Results for films with (10-10) faces that contain palladium: mean nearest-neighbour distance and surface energy

The following table covers 14 films with (10-10) faces that contain palladium. It shows their calculated mean nearest-neighbour distance and surface energy, obtained with PET-OMat-S in UPET 0.3.1.

<table>
<tr><th>crystal</th><th>crystal structure</th><th>film</th><th>mean nearest-neighbour distance (Å)</th><th>surface energy (J/m²)</th></tr>
<tr><td>PdTe(10-10)</td><td>NiAs type</td><td>3.6 Å</td><td>2.729</td><td>0.299</td></tr>
<tr><td>NiPdBi2(10-10)</td><td>P-3m1</td><td>3.7 Å</td><td>2.691</td><td>0.568</td></tr>
<tr><td>PdPt2Sn6(10-10)</td><td>P-3m1</td><td>11.8 Å</td><td>2.766</td><td>0.599</td></tr>
<tr><td>CoPdSn2(10-10)</td><td>P-3m1</td><td>13.6 Å</td><td>2.602</td><td>0.951</td></tr>
<tr><td>Pd(10-10)</td><td>hcp</td><td>9.6 Å</td><td>2.692</td><td>1.282</td></tr>
<tr><td>Pd6Si2Ge(10-10)</td><td>P-62m</td><td>22.7 Å</td><td>2.459</td><td>1.329</td></tr>
<tr><td>NiPd5(10-10)</td><td>P-3m1</td><td>7.2 Å</td><td>2.620</td><td>1.500</td></tr>
<tr><td>TiPdGe(10-10)</td><td>P-62m</td><td>3.8 Å</td><td>2.572</td><td>1.518</td></tr>
<tr><td>FePd(10-10)</td><td>NiAs type</td><td>6.9 Å</td><td>2.582</td><td>1.545</td></tr>
<tr><td>NiPd(10-10)</td><td>R-3m</td><td>6.1 Å</td><td>2.497</td><td>1.663</td></tr>
<tr><td>NiPdSi(10-10)</td><td>P-62m</td><td>10.6 Å</td><td>2.349</td><td>1.670</td></tr>
<tr><td>CoPd(10-10)</td><td>R-3m</td><td>3.8 Å</td><td>2.462</td><td>1.737</td></tr>
<tr><td>Co2Pd(10-10)</td><td>P6_3/mmc</td><td>10.9 Å</td><td>2.436</td><td>1.908</td></tr>
<tr><td>Fe3Co3NiPd2(10-10)</td><td>P31m</td><td>7.7 Å</td><td>2.436</td><td>1.912</td></tr>
</table>

Of all the crystals here, PdPt2Sn6(10-10) has the largest mean nearest-neighbour distance, with 2.766 Å. The smallest mean nearest-neighbour distance is found for NiPdSi(10-10), with 2.349 Å. Compare the columns for mean nearest-neighbour distance and surface energy. Where the mean nearest-neighbour distance is larger, the surface energy is mostly lower. FePd(10-10) and Pd6Si2Ge(10-10) go against this tendency. FePd(10-10) has the larger mean nearest-neighbour distance of the two (2.582 Å and 2.459 Å), but its surface energy of 1.545 J/m² is higher than that of Pd6Si2Ge(10-10), which is 1.329 J/m². NiPdBi2(10-10) and Pd(10-10) have nearly the same mean nearest-neighbour distance, 2.691 Å and 2.692 Å. Their values of surface energy, however, differ clearly: 0.568 J/m² against 1.282 J/m².